Below are 12 point defects in crystals that contain aluminium. The distance to the site's neighbours, density of states near the Fermi level and change in volume per atom in the table come from HSE06 calculations run in the unnamed code.

| crystal | crystal structure | defect | mean distance to neighbours (Å) | DOS within 0.4 eV of the Fermi level (states/eV per atom) | change in volume (%) |
|---|---|---|---|---|---|
| Nb4Al3 | P6/mmm | Mo-doped, cell of 28 atoms | 3.0242 | 0.6 | -0.800 |
| AlIr | CsCl type | 12.5% Pb | 2.6983 | 0.5 | 5.465 |
| Al2Pt | antifluorite | Ir-doped, cell of 24 atoms | 2.5233 | 0.3 | -0.306 |
| TiAlCu2 | Heusler | Ge-doped, cell of 32 atoms | 2.6223 | 0.3 | -0.067 |
| Al | I4/mmm | 1.56% Ir | 2.7625 | 0.3 | -1.033 |
| Ti2AlC | P6_3/mmc | N-doped, cell of 32 atoms | 2.0747 | 0.3 | -0.742 |
| AlPt2 | Pnma | Sn-doped, cell of 24 atoms | 2.7456 | 0.3 | 2.241 |
| Ti4AlRu5 | P4/mmm | 12.5% Hf | 2.8527 | 0.2 | 1.913 |
| AlCo2Si2 | P-3m1 | Cu-doped, cell of 30 atoms | 2.5027 | 0.2 | 1.183 |
| AlPd | P2_13 | Au-doped, cell of 32 atoms | 2.8179 | 0.2 | 0.644 |
| TaAl3 | I4/mmm | Mo-doped, cell of 36 atoms | 2.8034 | 0.1 | -0.666 |
| AlP | NiAs type | 4.17% Si | 2.5803 | 0.1 | 0.619 |

Sorting by density of states near the Fermi level does not put the change in volume per atom in any recognizable order. AlIr with 12.5% Pb has the largest change in volume per atom in the table at 5.465 %, and Al with 1.56% Ir the smallest change in volume per atom at -1.033 %.